For 10 crystals of space group Cm, the table gives the minimum direct gaps as calculated with r2SCAN using GPAW. Mean atomic masses come from the chemical formulas, not from the calculations.

| crystal | minimum direct gap (eV) | mean atomic mass (u) |
|---|---|---|
| B2SbAs | 0.76 | 55 |
| Rb2Au2I5Cl | 0.78 | 123 |
| AlBAs2 | 0.81 | 47 |
| MgZnGe2O6 | 1.12 | 33 |
| Al3InSe6 | 1.15 | 67 |
| MgZn4O5 | 1.60 | 37 |
| NbVO5 | 2.28 | 32 |
| Hf3Ti3N4O6 | 2.42 | 52 |
| CaVAsO6 | 2.62 | 29 |
| Sc2Al3BN6 | 3.46 | 22 |

The largest minimum direct gap is found for Sc2Al3BN6 and the smallest for B2SbAs, with 3.46 eV and 0.76 eV. In most cases, a crystal with a higher mean atomic mass has a smaller minimum direct gap. Hf3Ti3N4O6 has a higher mean atomic mass than MgZnGe2O6 (52 u against 33 u). Its minimum direct gap, at 2.42 eV, is nevertheless larger than the 1.12 eV of MgZnGe2O6.